Each row of the table corresponds to one of 12 crystals with the rutile structure and gives its volume per atom and lattice parameter c. The values were calculated with vdW-DF-C09 using SIESTA.

```
crystal  volume per atom (Å³)   c (Å)
SiO2                     7.97  2.7063
GeO2                     9.67  2.9252
MgH2                    10.21  3.0405
MgF2                    11.08  3.0997
RhO2                    10.37  3.1033
IrO2                    10.60  3.1740
OsO2                    10.62  3.2023
SnO2                    12.64  3.2754
FeBr2                   23.11  3.7470
CrBr2                   24.46  3.8360
GeSe2                   24.32  3.8548
MnBr2                   25.45  3.9134
```

- The volume per atom ranges from 7.97 Å³ for SiO2 up to 25.45 Å³ for MnBr2.
- As a rule, though not without exceptions, the crystals whose volume per atom is larger are also those whose lattice parameter c is larger.
- Set against IrO2, MgF2 breaks the pattern: with 11.08 Å³ its volume per atom is larger than the 10.60 Å³ of IrO2, but with 3.0997 Å its lattice parameter c is smaller than the 3.1740 Å of IrO2.
- For the 3 crystals that contain bromine, the mean volume per atom comes to 24.34 Å³, against 11.94 Å³ for the other entries.
- In the series SiO2 7.97 Å³, GeO2 9.67 Å³, SnO2 12.64 Å³, where only one element changes as it moves down its group, the volume per atom rises at every step.